The table lists the defect formation energy and maximum gap near the Fermi level of 9 point defects in crystals that contain selenium. I calculated all values with rev-vdW-DF2 in Quantum ESPRESSO 7.5.

```
crystal	crystal structure	defect	defect formation energy (eV)	max. gap near the Fermi level (eV)
W2TeSe3	P3m1	Se-on-Te antisite (site 1 of 2), cell of 36 atoms	-0.959	0.69
WMoSe4	P-6m2	H interstitial, cell of 25 atoms	1.107	0.66
ZrSeS	C2/m	S-on-Se antisite, cell of 36 atoms	-0.501	0.51
Mo2Se3S	P3m1	S-on-Se antisite (site 1 of 3), cell of 24 atoms	-0.563	0.78
WTeSe	P3m1	Se vacancy (site 4 of 4), cell of 35 atoms	3.381	0.29
GaInSe2	P3m1	Ga vacancy (site 2 of 2), cell of 31 atoms	2.272	0.23
W2Se3S	P3m1	S-on-Se antisite (site 2 of 3), cell of 24 atoms	-0.614	0.91
ZnSnSeS	R3m	Se vacancy, cell of 27 atoms	1.905	0.43
CdPbSeS	R3m	S vacancy, cell of 27 atoms	2.601	0.48
```

Where the defect formation energy is higher, the maximum gap near the Fermi level is mostly smaller. The tendency does not hold for the H interstitial in WMoSe4 and the S-on-Se antisite in ZrSeS. With 1.107 eV against -0.501 eV, the H interstitial in WMoSe4 has the higher defect formation energy, but its maximum gap near the Fermi level, 0.66 eV, is larger than that of the S-on-Se antisite in ZrSeS, 0.51 eV. At the top of the defect formation energy range is the Se vacancy in WTeSe with 3.381 eV, and at the bottom is the Se-on-Te antisite in W2TeSe3 with -0.959 eV.

The defects are neutral, and their energies are for atoms exchanged with the pure elements.